**A computational survey of Poisson's ratio and transverse speed of sound in crystals that contain silicon**

For 13 crystals that contain silicon, the Poisson's ratio and transverse speed of sound were determined by calculation. The method was SevenNet-0 and the code was SevenNet 0.13.0.

```
crystal      structure  Poisson's ratio  transverse speed of sound (km/s)
HfSi2GeO8         Pmmm             0.28                              4.51
ZrSi5C6           P3m1             0.34                              4.42
Zr2SiGeO8        I-4m2             0.32                              4.10
SiCO4             P2_1             0.19                              4.06
Si10GeSn            Cm             0.29                              3.55
Mn5CoSi6          Immm             0.36                              3.48
Zr3HfSi4            Pm             0.32                              2.98
Si7Ge4Sn            Cm             0.30                              2.91
CoNi3Si2        Pmc2_1             0.37                              2.61
CoNi7Si4Ge4         Pm             0.39                              2.25
NbNiSi          P4_222             0.43                              2.05
Ni7PtSiGe7          Cm             0.40                              1.84
Pt2Ru2Si3Ge         Pm             0.37                              1.80
```

In broad terms, the Poisson's ratio tends to be lower where the transverse speed of sound is higher. One exception is ZrSi5C6 relative to Si10GeSn. The transverse speed of sound is 4.42 km/s for ZrSi5C6 and 3.55 km/s for Si10GeSn, but the Poisson's ratio of ZrSi5C6, 0.34, is higher than the 0.29 of Si10GeSn. Among the 3 crystals that contain oxygen, the mean Poisson's ratio is 0.26. The remaining crystals have a mean of 0.36. NbNiSi shows the highest Poisson's ratio of the set (0.43). At the other end lies SiCO4, with 0.19.